## Data set on crystals of space group R-3: maximum atomic spin moment and volume per atom

In the table, 9 crystals of space group R-3 are listed together with their maximum atomic spin moment and volume per atom, obtained from PBEsol calculations performed in VASP 6.6.1. The mean atomic mass in the table is not a calculated result but follows from the chemical formula.

```
crystal    max. spin moment of an atom (μB)  mean atomic mass (u)  volume per atom (Å³)
NaSc2FeO6                              2.30                 26.47                11.423
ZrCuO3                                 0.54                 40.55                11.342
VCrF6                                  2.91                 27.12                11.897
TiCrO3                                 2.39                 29.57                 9.790
CaMnC2O6                               4.48                 21.50                11.067
Y2AlNiO6                               0.74                 35.95                10.192
NdMo6Se8                               3.11                 90.11                20.057
TiFeBi2O6                              3.57                 61.77                12.090
Fe3TeO6                                3.59                 39.11                11.179
```

Within this set, the volume per atom cannot be inferred from the maximum atomic spin moment in any clear way. Of the crystals listed, CaMnC2O6 has the largest maximum atomic spin moment, 4.48 μB, and ZrCuO3 has the smallest maximum atomic spin moment, 0.54 μB.